Using MACE at the MACE-MPA-0 level, we obtained the volume per atom and density of 15 crystals that contain niobium, as listed below. Unlike the other columns, the mean atomic mass is obtained from the formula rather than from the calculations.

```
crystal      structure  mean atomic mass (u)  volume per atom (Å³)  density (g/cm³)
NbW2Mo3           Amm2                   125                  16.2             12.8
NbWMo2          P4/mmm                   117                  16.4             11.8
Nb4WSi          P4/mcc                    97                  17.4              9.3
NbGe2Sb            R3m                    90                  21.1              7.1
HfTaNb2Si8        Imm2                    64                  15.2              7.0
TiTaNb2C4         P3m1                    58                  12.9              7.5
Sr3HfTaNbO9       Amm2                    57                  13.8              6.9
ZrNb3Al2C2        P3m1                    56                  15.4              6.1
NbRuN2            P3m1                    55                  12.4              7.4
NbMo2N3            P-6                    54                  11.1              8.2
TaNbAl6             C2                    54                  15.3              5.9
Nb3CN2            Amm2                    53                  11.8              7.5
KNb2BiO6         I-42m                    53                  13.5              6.5
TaNbO5              Pm                    51                  14.5              5.8
TiNbO4           P-4m2                    34                  10.8              5.3
```

Of all entries, NbGe2Sb has the largest volume per atom (21.1 Å³) and TiNbO4 the smallest (10.8 Å³). A larger volume per atom is, for most entries, accompanied by a higher mean atomic mass. Exceptions do occur. TaNbAl6 has a larger volume per atom than TiTaNb2C4 (15.3 Å³ against 12.9 Å³), yet its mean atomic mass is lower (54 u against 58 u). A further exception is TaNbO5 compared with NbRuN2: its volume per atom is larger (14.5 Å³ against 12.4 Å³), yet its mean atomic mass is lower (51 u against 55 u).